### Effective hole mass, effective electron mass and formation energy for a set of crystals of space group C2/m

The table lists effective hole mass, effective electron mass and formation energy for 6 crystals of space group C2/m, calculated with r2SCAN in GPAW. Unlike the other columns, the mean atomic mass is fixed by the formula alone.

```
crystal     mean atomic mass (u)  hole mass (mₑ)  electron mass (mₑ)  formation energy (eV/atom)
Mg4ZnO5                     24.3           1.253                 0.4                      -2.677
Si6GeSnO16                  25.7           1.312                 0.4                      -2.498
Sc2AlN3                     26.5           0.414                 0.4                      -1.829
K4Ag2AsP                    59.8           1.835                 0.4                      -0.477
InCu7O4                     52.0           1.479                 0.2                      -0.463
Hg2Pb3S5                   118.3           0.649                 0.2                      -0.448
```

Crystals with a higher formation energy tend to have a higher mean atomic mass. Not every pair fits. Although the formation energy of InCu7O4 is higher than that of K4Ag2AsP (-0.463 eV/atom, -0.477 eV/atom), its mean atomic mass, 52.0 u, is lower than the 59.8 u of K4Ag2AsP. Crystals that contain oxygen (3 in the table) average -1.879 eV/atom in formation energy, while the others average -0.918 eV/atom.